We calculated the ionisation energy and minimum direct gap of 10 films that contain arsenic with r2SCAN, using the unnamed code. The results are summarized in the table.

| crystal | crystal structure | film | ionisation energy (eV) | minimum direct gap (eV) |
|---|---|---|---|---|
| BaHfAs2(11-20) | R-3m | 8.0 Å | 3.470 | 0.5 |
| Ga3InSb2As2(11-20) | P3m1 | 10.7 Å | 4.895 | 0.9 |
| GaIn4Sb3As2(010) | Cm | 4.4 Å | 5.121 | 1.7 |
| InAs(110) | zinc blende | 6.6 Å | 5.130 | 1.2 |
| AlGaAsN(11-20) | P3m1 | 5.4 Å | 5.334 | 1.2 |
| Al3SbAs2(11-20) | P3m1 | 4.1 Å | 5.743 | 2.3 |
| Al5As3P2(11-20) | R3m | 8.0 Å | 5.779 | 1.8 |
| Al3As2P(11-20) | P3m1 | 4.0 Å | 6.068 | 2.6 |
| Al4GaAsP4(11-20) | R3m | 3.9 Å | 6.153 | 2.6 |
| KNa2AsO4(100) | I-42m | 14.3 Å | 6.548 | 3.9 |

In most cases, a crystal whose minimum direct gap is larger also has a higher ionisation energy. One exception is GaIn4Sb3As2(010). Its minimum direct gap of 1.7 eV is larger than the 1.2 eV of AlGaAsN(11-20), but its ionisation energy, 5.121 eV, is lower than that of AlGaAsN(11-20), 5.334 eV. Of the crystals listed, 3 contain phosphorus. Their mean ionisation energy is 6.000 eV, compared with 5.177 eV for the others.